# Table of effective hole mass and minimum direct gap for crystals that contain barium

This table contains effective hole mass and minimum direct gap of 7 crystals that contain barium, computed at the TASK level with GPAW. Structural relaxation had been carried out separately, with HSE06, prior to these calculations. Values of mean atomic mass are taken from the formula and were not calculated.

| crystal | mean atomic mass (u) | hole mass (mₑ) | minimum direct gap (eV) |
|---|---|---|---|
| Ba5TeSe4 (I4/m) | 113 | 0.58 | 3.358 |
| Ba3Se2S (Immm) | 100 | 0.63 | 3.637 |
| BaO (NiAs type) | 77 | 0.93 | 3.906 |
| BaZrN2 (P4/nmm) | 64 | 0.68 | 1.913 |
| Ba2TaAsO6 (Fm-3m) | 63 | 0.32 | 2.941 |
| BaSr3O4 (Pm-3m) | 58 | 0.94 | 3.967 |
| BaO2 (I4/mmm) | 56 | 3.27 | 3.747 |

- BaO2 shows the largest effective hole mass of the table and Ba2TaAsO6 the smallest.
- In general, the minimum direct gap is larger where the effective hole mass is larger.
- An exception is seen for BaZrN2 and Ba5TeSe4: BaZrN2 has the larger effective hole mass of the two (0.68 mₑ against 0.58 mₑ), yet its minimum direct gap is smaller (1.913 eV against 3.358 eV).